Calculated volume per atom, band gap and effective electron mass for crystals of four elements

PBEsol calculations in VASP gave the volume per atom, band gap and effective electron mass listed here for 12 crystals of four elements.

| crystal | structure | volume per atom (Å³) | band gap (eV) | electron mass (mₑ) |
|---|---|---|---|---|
| LiHf2InO6 | Pmm2 | 13.97 | 2.158 | 0.54 |
| K2TaNbO6 | Pm | 12.75 | 1.899 | 0.46 |
| SrCaNF | R3m | 16.81 | 1.797 | 0.37 |
| LaScIn2O6 | P-3m1 | 14.15 | 1.853 | 0.35 |
| Ta4Fe4BiSb3 | P-43m | 17.26 | 0.814 | 0.35 |
| Ba3In2O5F2 | I4/mmm | 16.47 | 1.798 | 0.33 |
| Mg2HfTiO6 | Fm-3m | 12.03 | 1.191 | 0.27 |
| Sc2AlGa3N6 | Cm | 12.16 | 2.376 | 0.24 |
| K2LuCuI6 | Fm-3m | 37.49 | 1.337 | 0.23 |
| CsNa2CuSe2 | P4mm | 30.35 | 0.397 | 0.14 |
| Zn2Cd4Te5Se | Pmm2 | 31.03 | 0.634 | 0.06 |
| Zn3CdHgTe5 | Cm | 30.35 | 0.557 | 0.05 |

At 0.54 mₑ, the effective electron mass of LiHf2InO6 is the largest in the table. At 0.05 mₑ, that of Zn3CdHgTe5 is the smallest. On the whole, the effective electron mass is larger where the band gap is larger. Sc2AlGa3N6 and SrCaNF are an exception. With 2.376 eV against 1.797 eV, Sc2AlGa3N6 has the larger band gap, yet its effective electron mass of 0.24 mₑ is smaller than the 0.37 mₑ of SrCaNF.

Measured band gaps are usually larger than those calculated with PBEsol. These calculations say nothing about whether each crystal can be made, and some of them have only been proposed on paper.